I calculated the minimum direct gaps of 11 crystals that contain aluminium with PBE+D3 in GPAW 26.7.0, and the table below lists the results. Geometries: relaxed earlier with PBE, then kept fixed for these calculations. I took the mean atomic mass from the formula, not from the calculations.

| crystal | structure | mean atomic mass (u) | minimum direct gap (eV) |
|---|---|---|---|
| AlGa5As6 | P3m1 | 68.76 | 0.364 |
| AlGaSbP | R3m | 62.36 | 0.305 |
| AlInAsP | Pm | 61.92 | 0.914 |
| GaAlAs2 | P-4m2 | 61.64 | 0.890 |
| GaAl3As4 | Pm | 56.29 | 1.049 |
| Al3Ga2As2P3 | Cm | 46.32 | 1.760 |
| Ga3AlN4 | Pm | 36.52 | 2.310 |
| Al2GaN3 | Cm | 27.62 | 3.217 |
| Li2Al3AgO6 | C2/m | 24.89 | 2.782 |
| MgZnAl4O8 | F-43m | 23.26 | 4.316 |
| Al2O3 | R-3c | 20.39 | 5.800 |

- On the whole the minimum direct gap falls as the mean atomic mass rises, with some exceptions.
- AlGa5As6 and AlGaSbP do not fit the trend: mean atomic mass 68.76 u against 62.36 u, yet minimum direct gap 0.364 eV against 0.305 eV, so the minimum direct gap of AlGa5As6 is larger.
- Averaged over the 3 crystals that contain oxygen, the minimum direct gap is 4.299 eV. For the rest it is 1.351 eV.
- The minimum direct gap of Al2O3, 5.800 eV, is the largest minimum direct gap here, while that of AlGaSbP, 0.305 eV, is the smallest minimum direct gap.